**Crystals of space group Aea2: lattice parameter a, density, minimum optical phonon frequency and maximum zone-centre phonon frequency without LO shift**

The table lists the lattice parameter a, density, minimum optical phonon frequency and maximum zone-centre phonon frequency without LO shift of 6 crystals of space group Aea2, as calculated with PET-OMAD-S in UPET 0.3.1.

```
crystal    a (Å)  density (g/cm³)  min. optical phonon at Γ (cm⁻¹)  max. phonon at Γ, no LO shift (cm⁻¹)
WSb2O6    5.3524             7.15                            41.12                                 981.5
In2Ag2Au  7.4806            10.37                           −31.95                                 181.4
Ag2AuSb2  7.0381             9.96                           −43.15                                 174.1
WSb2Se6   7.2064             6.34                           −43.51                                 301.3
Ag2AuPd2  7.9302            11.82                           −45.41                                 245.5
WSb2S6    6.8077             4.98                           −63.26                                 501.0
```

In most cases, the lattice parameter a is larger where the density is higher. The tendency is not followed by WSb2O6 and WSb2Se6. Although the density of WSb2O6 is higher (7.15 g/cm³ against 6.34 g/cm³), its lattice parameter a is smaller than that of WSb2Se6 (5.3524 Å against 7.2064 Å).

The lattice parameter a ranges from 5.3524 Å for WSb2O6 to 7.9302 Å for Ag2AuPd2. A mean lattice parameter a of 6.4555 Å is found for the 3 crystals that contain tungsten. The others average 7.4830 Å. By convention, imaginary phonon frequencies are given as negative numbers in the table. A structure with such frequencies is not stable in the form considered.